**Band gap, ionisation energy and surface energy for a set of films with (11-20) faces that contain sulfur**

This table holds calculated band gap, ionisation energy and surface energy for 6 films with (11-20) faces that contain sulfur. The method is PBEsol, the program Quantum ESPRESSO.

```
crystal            crystal structure    film  band gap (eV)  ionisation energy (eV)  surface energy (J/m²)
Mg3TeSeS(11-20)                 P3m1  10.6 Å          2.117                   5.567                  0.403
Be3HgSe2S2(11-20)                R3m   3.6 Å          2.627                   6.234                  0.202
MgZn2CdS4(11-20)                P3m1   5.9 Å          2.617                   6.214                  0.477
Cd2SeS(11-20)                   R-3m   3.9 Å          0.948                   5.288                  0.445
Zn3SeS2(11-20)                  P3m1   3.9 Å          2.702                   5.979                  0.381
Zn2TeS(11-20)                    R3m   8.1 Å          1.863                   5.482                  0.263
```

Crystals with a larger band gap mostly have a higher ionisation energy as well. One exception is Zn3SeS2(11-20). Its band gap is larger than that of Be3HgSe2S2(11-20), 2.702 eV against 2.627 eV, but its ionisation energy is lower, 5.979 eV against 6.234 eV. Be3HgSe2S2(11-20) has the highest ionisation energy, 6.234 eV, and Cd2SeS(11-20) the lowest, 5.288 eV.